Calculated density, volume per atom and formation energy of crystals that contain ruthenium

Calculations with LAK in VASP supplied the density, volume per atom and formation energy of the 15 crystals that contain ruthenium shown in the table.

\begin{tabular}{lrrrr}
\hline
crystal & structure & density (g/cm³) & volume per atom (Å³) & formation energy (eV/atom) \\
\hline
TaRuSb & half-Heusler & 11.13 & 20.087 & -0.48 \\
Ta3Ru & Fm-3m & 15.37 & 17.391 & -0.23 \\
TaNbRu2 & P4/mmm & 11.88 & 16.638 & -0.39 \\
TaNbRu2 & I4/mmm & 11.97 & 16.509 & -0.33 \\
NbRuMo2 & F-43m & 9.74 & 16.445 & -0.05 \\
TaRu2 & P6\_422 & 13.33 & 15.912 & -0.09 \\
NbAlRu2 & Heusler & 8.88 & 15.047 & -0.82 \\
Ru4SiGe3 & R3 & 9.31 & 14.499 & -0.36 \\
Al8Pt5Ru3 & Pm-3m & 11.05 & 14.040 & -0.97 \\
IrRuSiGe & P4mm & 11.80 & 13.858 & -0.24 \\
Ni2RuSi6 & P-3m1 & 5.16 & 13.834 & -0.20 \\
Al8Pt3Ru5 & Pm-3m & 9.87 & 13.741 & -0.98 \\
Al2NiRu & P4/mmm & 6.85 & 12.944 & -0.73 \\
Al2CoRu & P4/mmm & 7.02 & 12.659 & -0.58 \\
Ti4NbRuC3N3 & Pm & 6.14 & 10.441 & -0.97 \\
\hline
\end{tabular}

On the whole, the density increases with the volume per atom, though the trend admits exceptions. One departure from the trend concerns TaRuSb and TaRu2. The volume per atom is 20.087 Å³ for TaRuSb and 15.912 Å³ for TaRu2, while the density is 11.13 g/cm³ and 13.33 g/cm³ respectively, so the density of TaRuSb is lower. The mean atomic mass divided by the volume per atom gives the density. Expressed in u and Å³, the quotient is converted to g/cm³ by multiplying by 1.6605. Averaged over the 5 crystals that contain tantalum, the volume per atom is 17.307 Å³, compared with 13.751 Å³ for the remaining entries.